Below are 9 crystals that contain niobium. Their volume per atom, formation energy and density come from r2SCAN calculations carried out in GPAW. The mean atomic mass needs no calculation beyond the formula itself.

```
crystal             volume per atom (Å³)  formation energy (eV/atom)  density (g/cm³)  mean atomic mass (u)
Ta3Nb3W2 (Pmmm)                   17.428                      -0.013            14.16                 148.7
NbAg (Pmma)                       17.368                       0.284             9.60                 100.4
Ta3Nb3AsP5 (Cm)                   16.140                      -1.006             9.01                  87.6
Rb2NbBiO6 (Fm-3m)                 13.915                      -1.956             6.79                  56.9
Lu2TaNbO8 (I-4m2)                 14.025                      -3.345             7.42                  62.6
Sr2ScNbO6 (P4/mmm)                13.283                      -3.361             5.11                  40.9
Hf2TiNbSi8 (Pmm2)                 15.430                      -0.506             6.48                  60.2
NbCu3Se2S2 (Cmm2)                 21.773                      -0.682             4.82                  63.2
TiNb2Ru3 (P4/mmm)                 15.329                      -0.439             9.69                  89.5
```

Of all entries, Ta3Nb3W2 has the highest density (14.16 g/cm³) and NbCu3Se2S2 has the lowest (4.82 g/cm³). Crystals with a higher mean atomic mass mostly have a higher density as well. For NbCu3Se2S2 and Rb2NbBiO6, the mean atomic mass is 63.2 u and 56.9 u, and the density is 4.82 g/cm³ and 6.79 g/cm³. Here the crystal with the higher mean atomic mass has the lower density, against the tendency. Although the atoms of NbCu3Se2S2 are heavier, it is the less dense of the two. Its atoms take up more room: the volume per atom is 21.773 Å³, against 13.915 Å³ for Rb2NbBiO6. Density is mean atomic mass over volume per atom, so the volume difference outweighs the mass difference. The 3 crystals that contain tantalum have a mean density of 10.20 g/cm³, the others one of 7.08 g/cm³. Whether every crystal listed here can actually be made is not settled by these calculations, and some are purely hypothetical.